**Table of mean nearest-neighbour distance, Debye temperature and elastic constant C11, crystals of two elements**

Listed: mean nearest-neighbour distance, Debye temperature and elastic constant C11 of 8 crystals of two elements. All values were calculated with PBE in GPAW 26.7.0.

| crystal | mean nearest-neighbour distance (Å) | elastic Debye temperature (K) | C11 (GPa) |
|---|---|---|---|
| Si3Ge (P3m1) | 2.388 | 518 | 169.20 |
| NiB (CsCl type) | 2.180 | 496 | 339.62 |
| AlNi (R-3m) | 2.510 | 476 | 221.25 |
| AlAs (Pa-3) | 2.440 | 390 | 119.56 |
| YGa2 (P6/mmm) | 2.694 | 346 | 168.10 |
| Fe3Sb (Cu3Au type) | 2.716 | 343 | 158.82 |
| Mg3As2 (P-3m1) | 2.687 | 309 | 96.72 |
| GaSb (zinc blende) | 2.689 | 246 | 73.71 |

Crystals with a larger mean nearest-neighbour distance mostly have a lower Debye temperature. Against the tendency, the Debye temperature of YGa2 is higher than that of Mg3As2 (346 K against 309 K), although YGa2 has the larger mean nearest-neighbour distance (2.694 Å against 2.687 Å).

An exception is also observed between Fe3Sb and GaSb. With mean nearest-neighbour distance values of 2.716 Å and 2.689 Å, the larger mean nearest-neighbour distance belongs to Fe3Sb. However, the Debye temperature of Fe3Sb (343 K) is higher than that of GaSb (246 K). The mean nearest-neighbour distance of Fe3Sb, 2.716 Å, is the largest mean nearest-neighbour distance in the table. At the other end stands NiB with 2.180 Å.